Outward shift of the neighbours, defect formation energy and maximum shift of a host atom for a set of titanium vacancies

This file holds outward shift of the neighbours, defect formation energy and maximum shift of a host atom for 9 titanium vacancies. The values come from PBEsol calculations run in GPAW.

| crystal | crystal structure | defect | mean outward shift of neighbours (Å) | defect formation energy (eV) | max. shift of a host atom (Å) |
|---|---|---|---|---|---|
| ZrTiO4 | Pmc2_1 | Ti vacancy, cell of 23 atoms | 0.32 | 15.87 | 1.1 |
| Hf2TiC3 | P-3m1 | Ti vacancy, cell of 23 atoms | 0.08 | 9.35 | 0.1 |
| TiC | rock salt | Ti vacancy, cell of 31 atoms | 0.05 | 9.08 | 0.0 |
| TiRu | CsCl type | Ti vacancy, cell of 31 atoms | 0.02 | 4.05 | 0.1 |
| Ti2AlN | P6_3/mmc | Ti vacancy, cell of 31 atoms | 0.06 | 3.87 | 0.1 |
| TiSiGe | F222 | Ti vacancy (next to 6 Ge and 4 Si), cell of 35 atoms | -0.05 | 3.72 | 0.1 |
| TiTaAl2 | Pmmm | Ti vacancy, cell of 31 atoms | -0.02 | 2.11 | 0.0 |
| Ti | fcc | Ti vacancy, cell of 26 atoms | 0.04 | 2.05 | 0.0 |
| TiAlGa | I4_1md | Ti vacancy (next to 6 Al, 4 Ga and 2 Ti), cell of 23 atoms | -0.03 | 1.97 | 0.1 |

The Ti vacancy in ZrTiO4 has the highest defect formation energy in the table, 15.87 eV. The Ti vacancy in TiAlGa has the lowest defect formation energy, 1.97 eV. Sorting by defect formation energy roughly sorts by outward shift of the neighbours too. Crystals with a higher defect formation energy mostly have a larger outward shift of the neighbours.

One exception is the Ti vacancy in TiSiGe. It has a higher defect formation energy than the Ti vacancy in Ti (3.72 eV against 2.05 eV), but its outward shift of the neighbours is smaller (-0.05 Å against 0.04 Å). The 3 crystals that contain aluminium have a mean defect formation energy of 2.65 eV. The others have a mean of 7.35 eV.